We calculated the degrees of spin polarisation near the Fermi level of 11 crystals that contain oxygen with optB86b-vdW, using VASP 6.6.1. The values are collected below. Before these calculations, all structures had been relaxed with PBEsol. Mean atomic masses come directly from the formulas, not from the calculations.

| crystal | mean atomic mass (u) | degree of spin polarisation (%) |
|---|---|---|
| AlFeBi2O6 (P4/mmm) | 60 | 58.87 |
| BaRuO3 (cubic perovskite) | 57 | 2.08 |
| La2NiO4 (I4/mmm) | 57 | 62.05 |
| LaFeO3 (cubic perovskite) | 49 | 67.35 |
| LaVO3 (cubic perovskite) | 48 | 24.58 |
| Sr3Fe2O5 (Immm) | 45 | 69.84 |
| Y2MnCoO6 (P-6m2) | 39 | 71.56 |
| NbVO4 (P-4m2) | 35 | 81.22 |
| Fe2O3 (R-3c) | 32 | 99.77 |
| NaNiO2 (R-3m) | 28 | 99.66 |
| VAlO3 (R-3) | 25 | 99.77 |

Crystals with a higher degree of spin polarisation near the Fermi level mostly have a lower mean atomic mass. The tendency does not hold for La2NiO4 and LaVO3. With a degree of spin polarisation near the Fermi level of 62.05 % against 24.58 %, La2NiO4 still has a mean atomic mass of 57 u, which is higher than the 48 u of LaVO3.